Values of substitution energy, change in volume per atom and distance to the site's neighbours for point defects in crystals that contain molybdenum

The table lists substitution energy, change in volume per atom and distance to the site's neighbours for 9 point defects in crystals that contain molybdenum. All values were calculated with rev-vdW-DF2 in VASP 6.6.1.

```
crystal     crystal structure                                                                defect  substitution energy (eV)  change in volume (%)  mean distance to neighbours (Å)
MoSeS                   P-6m2     P-doped, +2% biaxial strain in the (0001) plane, cell of 24 atoms                       1.2                 -1.52                             2.40
TiMoTe4                 P-6m2                                            As-doped, cell of 24 atoms                       0.8                 -1.12                             2.53
WMoTe2S2                P-6m2                                            Se-doped, cell of 24 atoms                       0.4                  0.93                             2.58
WMoSeS3                   R3m  Br-doped, −1.5% biaxial strain in the (0001) plane, cell of 24 atoms                       1.1                  0.67                             2.65
WMoTe2SeS                  Cm                                            Ta-doped, cell of 24 atoms                      -0.1                  0.41                             2.66
WMoTeSe3                 P3m1                                            Ta-doped, cell of 24 atoms                      -0.6                  0.59                             2.66
TaMoTe2Se2              P-6m2                                            Bi-doped, cell of 24 atoms                       1.2                 -0.24                             2.91
NbMoTe2Se2              P-6m2                                            In-doped, cell of 24 atoms                       2.4                  3.15                             2.94
W2Mo2Te7Se               P3m1                                            In-doped, cell of 36 atoms                       3.1                  2.02                             2.96
```

The table shows a tendency. As the change in volume per atom grows, the distance to the site's neighbours mostly grows as well. The tendency fails for Se-doped WMoTe2S2 and Bi-doped TaMoTe2Se2. The change in volume per atom is 0.93 % for Se-doped WMoTe2S2 and -0.24 % for Bi-doped TaMoTe2Se2. The distance to the site's neighbours is 2.58 Å for Se-doped WMoTe2S2 and 2.91 Å for Bi-doped TaMoTe2Se2, so that of Se-doped WMoTe2S2 is smaller. Each defect is neutral. Atoms added or removed are taken from or given to the pure elements.